**Calculated volume per atom and maximum atomic spin moment of crystals of space group R32**

Calculations with PBEsol in Quantum ESPRESSO 7.5 were carried out for 10 crystals of space group R32. The table gives the resulting volume per atom and maximum atomic spin moment.

| crystal | volume per atom (Å³) | max. spin moment of an atom (μB) |
|---|---|---|
| VAlO3 | 9.2 | 1.458 |
| HfTi2N3 | 10.3 | 0.023 |
| SrTiFe2O6 | 10.4 | 2.469 |
| LaAlFe2O6 | 10.4 | 2.424 |
| SrZrFe2O6 | 10.6 | 2.426 |
| CaZrRu2O6 | 10.8 | 0.528 |
| Ca6Ti2CoNiO12 | 11.6 | 2.459 |
| BaTi3O6 | 11.7 | 0.679 |
| Cr6As5P | 15.0 | 2.042 |
| Cr6Sb5P | 18.1 | 2.198 |

- The maximum atomic spin moment ranges from 0.023 μB for HfTi2N3 to 2.469 μB for SrTiFe2O6.
- For these crystals, knowing the volume per atom gives little indication of the maximum atomic spin moment.
- Although the volume per atom is almost identical for SrZrFe2O6 and CaZrRu2O6, at 10.6 Å³ and 10.8 Å³, their maximum atomic spin moment differs markedly: 2.426 μB against 0.528 μB.
- For the 3 entries that contain iron, the maximum atomic spin moment averages 2.440 μB. The remaining entries average 1.341 μB.